This table holds calculated density, mean nearest-neighbour distance and formation energy for 6 crystals that contain indium. The method is PET-OMat-S, and the program is UPET.

```
crystal,structure,density (g/cm³),mean nearest-neighbour distance (Å),formation energy (eV/atom)
In4Ni3Sn,P4mm,8.29,2.79,-0.05
In6As4PN,Pmm2,5.42,2.49,-0.12
Sc6AlIn3N10,Amm2,5.52,2.20,-1.15
Sc3Ga2InN6,Cm,5.83,2.20,-0.91
Sc3AlInN5,Cm,5.11,2.15,-1.29
Al2In5N7,C2,6.02,2.03,-0.36
```

Of all entries, In4Ni3Sn has the highest formation energy (−0.05 eV/atom) and Sc3AlInN5 the lowest (−1.29 eV/atom). The formation energy is mostly higher where the density is higher. Compare Sc3Ga2InN6 with In6As4PN. With 5.83 g/cm³, Sc3Ga2InN6 has the higher density (against 5.42 g/cm³), yet its formation energy of −0.91 eV/atom is lower than the −0.12 eV/atom of In6As4PN.